**Formation energy, Young's modulus and density of crystals of space group Amm2**

To get a feel for how such data can be read, we start from a table of 12 crystals of space group Amm2. Their formation energy, Young's modulus and density were calculated with PET-OMat-S in UPET 0.3.1.

| crystal | formation energy (eV/atom) | Young's modulus (GPa) | density (g/cm³) |
|---|---|---|---|
| Zr3HfCN3 | −1.633 | 361.4 | 8.575 |
| Hf3Ti5N4 | −1.321 | 292.9 | 8.447 |
| Hf2MnAl2Mo | −0.339 | 170.9 | 9.320 |
| MnZn3Te3Se | −0.449 | 47.1 | 5.192 |
| Fe3Ni5Pt4 | −0.176 | 219.9 | 13.360 |
| Zr3TiN2 | −1.289 | 263.1 | 6.343 |
| Fe4NiCu2Pt | 0.000 | 174.4 | 10.219 |
| HfTi3N2 | −1.324 | 274.8 | 7.318 |
| FeNi3Si2 | −0.334 | 162.0 | 7.281 |
| Mn2Fe2Ni3Pt | −0.080 | 164.4 | 9.885 |
| Al4CoNiPt2 | −0.775 | 103.3 | 9.520 |
| Ti3Co2NiSi3 | −0.781 | 228.1 | 5.721 |

As a rule of thumb for this table, a higher formation energy mostly comes with a lower Young's modulus, even if not every pair of crystals follows it. We should not expect the rule to hold for every pair. For Fe4NiCu2Pt and MnZn3Te3Se, the formation energy values are 0.000 eV/atom and −0.449 eV/atom, so Fe4NiCu2Pt has the higher one, but the Young's modulus values are 174.4 GPa and 47.1 GPa, and the Young's modulus of Fe4NiCu2Pt is higher. Among the crystals listed, 4 contain nitrogen. Their Young's modulus averages 298.1 GPa, compared with 158.8 GPa for the others. If we sort the table by Young's modulus, Zr3HfCN3 comes out on top with 361.4 GPa, and MnZn3Te3Se sits at the bottom with 47.1 GPa.